We consider 9 crystals that contain gallium. Their band gap and mean nearest-neighbour distance were computed in VASP 6.6.1 at the r2SCAN level and are listed below. One column differs in kind. The mean atomic mass follows from the formula and is not a calculated result.

```
crystal	band gap (eV)	mean atomic mass (u)	mean nearest-neighbour distance (Å)
GaIn3Te2Se2 (F222)	0.2	103	2.8894
GaInAsP (P3m1)	0.3	73	2.4794
RbGaS2 (C2/c)	3.6	55	2.5879
Ga4AsP3 (I-42m)	1.7	56	2.3700
GaAl3As4 (Amm2)	1.6	56	2.4558
AlGa3Sb4 (Pmm2)	0.7	90	2.6594
GaIn3Sb3As (Pmm2)	0.0	107	2.7206
Y3Sc2GaN6 (Cm)	0.8	43	2.2346
MnGaPt2 (Heusler)	0.0	129	2.6789
```

- We may divide the table into two groups. The 3 crystals that contain indium have a mean band gap of 0.2 eV. The others have one of 1.4 eV.
- The band gap and the mean atomic mass tend to move in opposite directions. Where the band gap is larger, the mean atomic mass is mostly lower.
- Ga4AsP3 is an exception. Its band gap is larger than that of Y3Sc2GaN6 (1.7 eV against 0.8 eV). Yet its mean atomic mass, 56 u, is higher than that of Y3Sc2GaN6, 43 u.